**Density of states near the Fermi level and mean nearest-neighbour distance for a set of films that contain sulfur**

Below are the density of states near the Fermi level and mean nearest-neighbour distance of 10 films that contain sulfur. All values were calculated with PBE, using GPAW.

| crystal | crystal structure | film | DOS within 0.2 eV of the Fermi level (states/eV per atom) | mean nearest-neighbour distance (Å) |
|---|---|---|---|---|
| W2SO3(100) | – | 10 Å, S at the surface | 0.341 | 2.01 |
| CrS2(110) | I-42d | 9.0 Å | 0.362 | 2.14 |
| CuS(0001) | P6_3/mmc | 13.7 Å | 0.240 | 2.23 |
| MnS2(001) | Pa-3 | 8.3 Å | 0.531 | 2.25 |
| ZnCuS2(010) | Pmc2_1 | 6.5 Å | 0.920 | 2.25 |
| Al4P2S3(11-20) | P-6m2 | 7.5 Å | 0.499 | 2.29 |
| LiMnS2(11-20) | R-3m | 3.5 Å | 0.271 | 2.31 |
| TiCrS2(10-10) | P-3m1 | 5.9 Å | 0.351 | 2.40 |
| TiS(11-20) | WC type | 9.8 Å | 0.819 | 2.44 |
| NbPS(001) | Immm | 12.0 Å | 0.316 | 2.46 |

Between the mean nearest-neighbour distance and the density of states near the Fermi level there is no clear relation in this data. The density of states near the Fermi level ranges from 0.240 states/eV per atom for CuS(0001) to 0.920 states/eV per atom for ZnCuS2(010).